Computed maximum atomic spin moment and mean nearest-neighbour distance for a set of crystals that contain manganese

The table lists the maximum atomic spin moment and mean nearest-neighbour distance of 10 crystals that contain manganese, calculated with PBEsol in VASP.

| crystal | max. spin moment of an atom (μB) | mean nearest-neighbour distance (Å) |
|---|---|---|
| Mn3Ni2Pt (Pmma) | 3.602 | 2.5083 |
| LuMn2Sb2 (P-3m1) | 3.401 | 2.6751 |
| MnIn2CdCl6 (R3) | 4.386 | 2.6068 |
| Mn6ZnGaN2 (Fm-3m) | 1.217 | 2.0223 |
| MnMoN2 (P-6m2) | 2.199 | 2.0712 |
| MnSn2O4 (I4/mmm) | 2.448 | 2.0524 |
| Mn2FeSe2S (P3m1) | 3.814 | 2.4222 |
| MnBe3 (Cu3Au type) | 1.031 | 2.2807 |
| MnInNi2 (Heusler) | 3.458 | 2.5806 |
| Mn6GaInC2 (R-3m) | 1.483 | 2.0555 |

The maximum atomic spin moment and the mean nearest-neighbour distance broadly increase together across the table. An exception is MnSn2O4. With a larger maximum atomic spin moment than MnBe3 (2.448 μB and 1.031 μB), it has the smaller mean nearest-neighbour distance (2.0524 Å and 2.2807 Å). LuMn2Sb2 shows the largest mean nearest-neighbour distance of the set, 2.6751 Å, and Mn6ZnGaN2 the smallest, 2.0223 Å.